**Point defects in crystals that contain scandium and their computed change in volume per atom, distance to the site's neighbours and density of states near the Fermi level**

The table below covers 6 point defects in crystals that contain scandium. For each one it gives the change in volume per atom, distance to the site's neighbours and density of states near the Fermi level as I computed them with r2SCAN+D3(BJ) in the unnamed plane-wave code.

| crystal | crystal structure | defect | change in volume (%) | mean distance to neighbours (Å) | DOS within 0.4 eV of the Fermi level (states/eV per atom) |
|---|---|---|---|---|---|
| Y3ScCu4 | Im-3m | Sr-doped, cell of 32 atoms | 2.465 | 3.181 | 0.64 |
| Sc2C | CdI2 type | 5.56% Ge | 2.044 | 2.538 | 0.74 |
| Sc5Ge3 | P6_3/mcm | Al-doped, cell of 32 atoms | 0.749 | 2.985 | 0.58 |
| ScAl3 | Cu3Au type | 6.25% Ti | -0.622 | 2.831 | 0.30 |
| ScAl2 | cubic Laves | 12.5% Hf | -0.727 | 3.127 | 0.46 |
| YSc4N5 | I4/mmm | Hf-doped, cell of 50 atoms | -1.352 | 2.214 | 0.07 |

The change in volume per atom ranges from -1.352 % for Hf-doped YSc4N5 up to 2.465 % for Sr-doped Y3ScCu4. In general, the change in volume per atom and the density of states near the Fermi level go up together here. Where the change in volume per atom is larger, the density of states near the Fermi level tends to be higher too. I'd point to Sr-doped Y3ScCu4 and Sc2C with 5.56% Ge as one exception. The change in volume per atom is 2.465 % for Sr-doped Y3ScCu4 and 2.044 % for Sc2C with 5.56% Ge, while the density of states near the Fermi level is 0.64 states/eV per atom for Sr-doped Y3ScCu4 and 0.74 states/eV per atom for Sc2C with 5.56% Ge, so the density of states near the Fermi level of Sr-doped Y3ScCu4 is lower despite its larger change in volume per atom.